This table covers 10 point defects in crystals that contain magnesium. Their maximum gap near the Fermi level and maximum shift of a host atom were calculated with r2SCAN using the unnamed code.

```
crystal      crystal structure                                                defect  max. gap near the Fermi level (eV)  max. shift of a host atom (Å)
Ba3MgTaNbO9               P3m1            Ba vacancy (site 2 of 3), cell of 29 atoms                               3.141                           0.09
MgZnO2                    C2/m            Zn vacancy (site 1 of 2), cell of 23 atoms                               3.042                           0.13
MgGa2O4                   Imma            Ga vacancy (4-fold site), cell of 27 atoms                               2.077                           0.21
Mg5ZnO6                     Cm            Mg vacancy (site 4 of 5), cell of 35 atoms                               3.309                           0.23
MgZnSeS                   P3m1           Se vacancy (next to 4 Mg), cell of 47 atoms                               1.735                           0.29
MgZnSiO4                  Imma                          Si vacancy, cell of 27 atoms                               2.817                           0.35
Mg2ZnHgO4                 Amm2                          Mg vacancy, cell of 31 atoms                               1.004                           0.51
Mg2Cd3Se4S                Imm2  Se vacancy (next to 3 Cd and 1 Mg), cell of 29 atoms                               2.065                           0.64
MgNiO3                     R-3                      O interstitial, cell of 41 atoms                               1.481                           0.76
MgMnCr4Se8               F-43m                     Mg interstitial, cell of 29 atoms                               0.221                           1.89
```

A larger maximum shift of a host atom goes, on the whole, with a smaller maximum gap near the Fermi level. Compared with the Zn vacancy in MgZnO2, the Mg vacancy in Mg5ZnO6 has a larger maximum shift of a host atom, 0.23 Å against 0.13 Å. Even so, its maximum gap near the Fermi level of 3.309 eV is larger than that of the Zn vacancy in MgZnO2, 3.042 eV. The 3 crystals that contain selenium have a mean maximum gap near the Fermi level of 1.340 eV. The others average 2.410 eV.